**Calculated lattice parameter b and lattice parameter a of crystals of space group Pmc2_1 that contain germanium**

For 8 crystals of space group Pmc2_1 that contain germanium we tabulate the lattice parameter b and lattice parameter a. These are computed results, obtained with PBEsol using SIESTA. The mean atomic mass is simply read off from the formula of each crystal, not obtained from the calculations.

| crystal | mean atomic mass (u) | b (Å) | a (Å) |
|---|---|---|---|
| Pt2SiGe | 122.7 | 6.0200 | 3.6764 |
| NiPtGe2 | 99.8 | 5.9930 | 3.5648 |
| Pd2SiGe | 78.4 | 6.2394 | 3.4738 |
| Ni2SiGe | 54.5 | 5.6055 | 3.4047 |
| CoNiGe2 | 65.7 | 5.8592 | 3.3433 |
| CoNiSiGe | 54.6 | 5.8277 | 3.1988 |
| Co2SiGe | 54.6 | 5.9964 | 2.9957 |
| ZnCdGeO4 | 44.9 | 5.3271 | 2.9897 |

For the lattice parameter a, the extremes are Pt2SiGe (3.6764 Å) and ZnCdGeO4 (2.9897 Å), the former being the largest and the latter the smallest. The lattice parameter a and the mean atomic mass tend to rise together: a larger lattice parameter a mostly goes with a higher mean atomic mass. The trend does not hold for Ni2SiGe and CoNiSiGe. Although the lattice parameter a of Ni2SiGe is larger (3.4047 Å against 3.1988 Å), its mean atomic mass of 54.5 u is lower than the 54.6 u of CoNiSiGe. The series Ni2SiGe 3.4047 Å, Pd2SiGe 3.4738 Å, Pt2SiGe 3.6764 Å replaces one element by the next one down its group, and the lattice parameter a grows each time. If we separate out the 3 crystals that contain cobalt, their mean lattice parameter a comes to 3.1793 Å, compared with 3.4219 Å for the rest.